None of the values below were measured. The Fermi velocity and density of states near the Fermi level of these 6 crystals with the half-Heusler structure that contain tin were calculated with PBE in SIESTA.

| crystal | mean Fermi velocity (×10⁵ m/s) | DOS within 0.2 eV of the Fermi level (states/eV per atom) |
|---|---|---|
| HfNiSn | 4.60 | 0.8 |
| HfAgSn | 4.81 | 0.6 |
| HfPdSn | 5.49 | 0.7 |
| HfPtSn | 6.36 | 0.6 |
| MgCuSn | 9.89 | 0.3 |
| MgAuSn | 9.89 | 0.3 |

- As a rule, the density of states near the Fermi level falls as the Fermi velocity rises in this table.
- Not every pair fits. With a Fermi velocity of 5.49 ×10⁵ m/s, HfPdSn is ahead of HfAgSn at 4.81 ×10⁵ m/s, but its density of states near the Fermi level of 0.7 states/eV per atom is higher than the 0.6 states/eV per atom of HfAgSn.
- In the series HfNiSn 4.60 ×10⁵ m/s, HfPdSn 5.49 ×10⁵ m/s, HfPtSn 6.36 ×10⁵ m/s, only one element changes, moving down its group, and the Fermi velocity grows every time.